Crystals that contain indium compared by effective electron mass and volume per atom

This table gives the effective electron mass and volume per atom of 13 crystals that contain indium. The figures were calculated, using LDA within VASP.

```json
[
  {"crystal": "Cs2In2Br3F3 (R3m)", "electron mass (mₑ)": 0.6, "volume per atom (Å³)": 26.0},
  {"crystal": "In2TeN (Ama2)", "electron mass (mₑ)": 0.4, "volume per atom (Å³)": 25.5},
  {"crystal": "AlInAs2 (P-4m2)", "electron mass (mₑ)": 0.1, "volume per atom (Å³)": 24.8},
  {"crystal": "GaInS3 (R3c)", "electron mass (mₑ)": 0.1, "volume per atom (Å³)": 19.4},
  {"crystal": "Li5InTeN2 (P4/mmm)", "electron mass (mₑ)": 0.2, "volume per atom (Å³)": 15.6},
  {"crystal": "AlIn3N4 (Cm)", "electron mass (mₑ)": 0.1, "volume per atom (Å³)": 13.8},
  {"crystal": "YScInN3 (P3m1)", "electron mass (mₑ)": 0.5, "volume per atom (Å³)": 12.4},
  {"crystal": "AlGaInN3 (P2_1)", "electron mass (mₑ)": 0.2, "volume per atom (Å³)": 12.0},
  {"crystal": "YScGaInN4 (P2/m)", "electron mass (mₑ)": 0.5, "volume per atom (Å³)": 11.7},
  {"crystal": "Sc2InN3 (C2/m)", "electron mass (mₑ)": 0.4, "volume per atom (Å³)": 11.4},
  {"crystal": "GaInO3 (P6_3/mmc)", "electron mass (mₑ)": 0.2, "volume per atom (Å³)": 11.3},
  {"crystal": "ScGaInN3 (C2/m)", "electron mass (mₑ)": 0.2, "volume per atom (Å³)": 10.9},
  {"crystal": "ScGa2InO6 (R3)", "electron mass (mₑ)": 0.3, "volume per atom (Å³)": 10.5}
]
```

In this table there is no clear relation between the effective electron mass and the volume per atom. If we separate out the 5 crystals that contain scandium, their mean volume per atom comes to 11.4 Å³, compared with 18.6 Å³ for the rest.